Using w2dynamics with PBEsol+DMFT, we computed maximum lasting d-shell moment and quasiparticle mass enhancement for 11 crystals that contain titanium. The values follow. The geometries come from an earlier r2SCAN relaxation. DMFT describes the paramagnet at 600 K.

| crystal | max. lasting moment of a d shell (μB) | mass enhancement |
|---|---|---|
| ZrTi5O6 (P-62m) | 0.03 | 1.21 |
| MgZr2Ti (P4/mmm) | 0.08 | 1.03 |
| Ti2TaW5 (I4/mmm) | 0.13 | 1.04 |
| ZrTiN2 (P4/mmm) | 0.14 | 1.19 |
| TiAl3Ni2 (P-3m1) | 0.15 | 1.19 |
| HfTi2WSi4 (Pmm2) | 0.17 | 1.11 |
| Ti3AlN (Pm-3m) | 0.20 | 1.26 |
| Ti6InSn (Pm-3) | 0.32 | 1.35 |
| Ti3Ag (P6_3/mmc) | 0.38 | 1.36 |
| Ti3Cu4 (I4/mmm) | 0.39 | 1.33 |
| Ti2In (P6_3/mmc) | 0.47 | 1.38 |

Values of quasiparticle mass enhancement run from 1.03 (MgZr2Ti) up to 1.38 (Ti2In). A larger maximum lasting d-shell moment mostly goes with a larger quasiparticle mass enhancement. One case against the tendency is HfTi2WSi4 versus ZrTi5O6: maximum lasting d-shell moment 0.17 μB against 0.03 μB, but quasiparticle mass enhancement 1.11 against 1.21, so the quasiparticle mass enhancement of HfTi2WSi4 is smaller. Averaged over the 3 crystals that contain zirconium, the quasiparticle mass enhancement is 1.14. For the rest it is 1.25.